# Minimum direct gaps in crystals that contain cadmium

The values in the following table are the minimum direct gaps of 8 crystals that contain cadmium. I obtained them from PBEsol0 calculations carried out in VASP 6.6.1. The structures used here had been relaxed beforehand with LDA, not with the method of the calculations themselves. The column of mean atomic mass needs no calculation, since the formula fixes it.

\begin{tabular}{lrrr}
\hline
crystal & structure & mean atomic mass (u) & minimum direct gap (eV) \\
\hline
CdTe & wurtzite & 120.0 & 2.255 \\
Cd2TeSe & P-4m2 & 107.8 & 1.974 \\
Cd2TeSe & R3m & 107.8 & 1.676 \\
Cd2TeSe & P3m1 & 107.8 & 1.733 \\
Zn5CdTe6 & P3m1 & 100.4 & 2.642 \\
Y2CdSe4 & spinel & 86.6 & 2.065 \\
Zn5CdSe6 & P3m1 & 76.1 & 2.751 \\
Zn5CdS6 & P3m1 & 52.6 & 3.592 \\
\hline
\end{tabular}

Where one crystal has a higher mean atomic mass than another, its minimum direct gap is usually smaller. CdTe has a higher mean atomic mass than Cd2TeSe (P-4m2) (120.0 u against 107.8 u), yet its minimum direct gap is larger: 2.255 eV against 1.974 eV. Among the crystals that contain zinc, 3 in all, the minimum direct gap averages 2.995 eV. The remaining crystals average 1.941 eV. The minimum direct gap ranges from 1.676 eV for Cd2TeSe (R3m) to 3.592 eV for Zn5CdS6.